## The work function, mean nearest-neighbour distance, density of states near the Fermi level and surface energy of films that contain platinum

What follows is a table of 13 films that contain platinum, each given with its work function, mean nearest-neighbour distance, density of states near the Fermi level and surface energy. None of these figures was measured: they come from calculations with PBEsol, carried out in the unnamed code.

```
crystal          crystal structure    film  work function (eV)  mean nearest-neighbour distance (Å)  DOS within 0.2 eV of the Fermi level (states/eV per atom)  surface energy (J/m²)
AlCu3Pt4(100)               I4/mmm   3.9 Å                 5.3                               2.5409                                                        0.5                   2.13
VNiPt(110)                    Pmmm   6.4 Å                 5.1                               2.4936                                                        0.8                   2.33
CoPt2Rh(010)                  C2/m   5.4 Å                 5.1                               2.5143                                                        1.7                   2.45
Fe3Pt(111)              Cu3Au type  10.6 Å                 5.0                               2.5777                                                        1.2                   2.28
PtTeSe(10-10)                P-3m1  10.2 Å                 5.0                               2.5621                                                        0.3                   0.68
InPt3(311)              Cu3Au type   4.8 Å                 4.9                               2.6255                                                        1.0                   1.82
Al5Co4Pt(110)               P4/mmm   5.9 Å                 4.9                               2.4508                                                        0.8                   2.30
NiPtSi2(010)                Pmc2_1  11.6 Å                 4.8                               2.3116                                                        0.5                   2.32
Mn2PtRuP2(100)              Pmn2_1   3.6 Å                 4.6                               2.3846                                                        0.7                   1.91
PtSnTe4(100)                  C2/m  21.9 Å                 4.6                               2.7519                                                        0.4                   0.13
TiNi2Pt2Mo(010)                 Cm   8.2 Å                 4.5                               2.5058                                                        0.8                   2.65
PtSn4(001)                    Ccce  12.8 Å                 4.3                               2.6957                                                        0.5                   0.79
ZrPtSi2(100)                Pmn2_1   8.1 Å                 4.2                               2.5261                                                        0.4                   1.39
```

The spread in surface energy is bounded by PtSnTe4(100), at 0.13 J/m², and TiNi2Pt2Mo(010), at 2.65 J/m². A higher surface energy usually goes along with a higher density of states near the Fermi level, although the pattern is not strict. The trend fails for NiPtSi2(010) against InPt3(311): NiPtSi2(010) leads in surface energy (2.32 J/m² against 1.82 J/m²), but its density of states near the Fermi level is lower (0.5 states/eV per atom against 1.0 states/eV per atom). VNiPt(110) and Fe3Pt(111) form another exception: VNiPt(110) has the higher surface energy (2.33 J/m² against 2.28 J/m²), yet its density of states near the Fermi level of 0.8 states/eV per atom is lower than the 1.2 states/eV per atom of Fe3Pt(111). For the 3 members of the table that contain nickel, the mean surface energy comes to 2.43 J/m². The other crystals reach a mean of 1.59 J/m². Similar surface energies of 2.28 J/m² and 2.32 J/m² conceal a clear difference in density of states near the Fermi level between Fe3Pt(111) and NiPtSi2(010): 1.2 states/eV per atom compared with 0.5 states/eV per atom.